## Crystals of two elements: mean nearest-neighbour distance, maximum zone-centre phonon frequency without LO shift and minimum optical phonon frequency

For 8 crystals of two elements, we calculated mean nearest-neighbour distance, maximum zone-centre phonon frequency without LO shift and minimum optical phonon frequency with optB88-vdW in CP2K. The results are in the table.

```
crystal           mean nearest-neighbour distance (Å)  max. phonon at Γ, no LO shift (cm⁻¹)  min. optical phonon at Γ (cm⁻¹)
NbSi (Cmmm)                                      2.61                                   383                              -90
MoSi2 (I4/mmm)                                   2.61                                   414                              251
CuH (wurtzite)                                   1.75                                  1088                               99
VN (WC type)                                     2.07                                   579                              534
OsO3 (ReO3 type)                                 1.88                                   758                              186
HfS (WC type)                                    2.61                                   306                              297
CrSi2 (P6_222)                                   2.48                                   452                              208
BaAl4 (I4/mmm)                                   2.88                                   315                               66
```

BaAl4 has the largest mean nearest-neighbour distance, at 2.88 Å. CuH has the smallest mean nearest-neighbour distance, at 1.75 Å. Crystals with a larger mean nearest-neighbour distance mostly have a lower maximum zone-centre phonon frequency without LO shift. BaAl4 and HfS break the trend. With 2.88 Å, the mean nearest-neighbour distance of BaAl4 is larger than the 2.61 Å of HfS. The maximum zone-centre phonon frequency without LO shift of BaAl4 is higher, though: 315 cm⁻¹ against 306 cm⁻¹.

The table lists phonon frequencies. A negative entry is an imaginary frequency. It shows that the structure is not stable in this form.